The table lists the ionisation energy, electron affinity and band gap of 8 films that contain aluminium, calculated with WC in SIESTA 5.4.2. Crystal structures come from a prior relaxation with PBE.

```
crystal,crystal structure,film,ionisation energy (eV),electron affinity (eV),band gap (eV)
AlP(110),zinc blende,5.8 Å,5.38,5.06,0.32
AlInCdO4(11-20),R3m,6.7 Å,6.08,4.88,1.19
GaAlP2(11-20),R3m,11.7 Å,5.36,4.24,1.12
AlCuH4(100),Cmmm,5.9 Å,4.77,4.13,0.64
AlGa2P3(11-20),P3m1,3.9 Å,5.62,3.62,2.00
GaAlAs2(11-20),R3m,4.1 Å,5.37,3.58,1.79
Al2O3(100),C2/m,5.8 Å,7.14,3.00,4.13
LaAlO3(100),I4/mcm,10.8 Å,6.12,2.44,3.68
```

The largest electron affinity belongs to AlP(110), the smallest to LaAlO3(100). The electron affinity tends to be smaller where the band gap is larger. Compare AlInCdO4(11-20) and AlCuH4(100): the band gap is 1.19 eV against 0.64 eV, the electron affinity 4.88 eV against 4.13 eV, so AlInCdO4(11-20) combines a larger band gap with an electron affinity that is larger.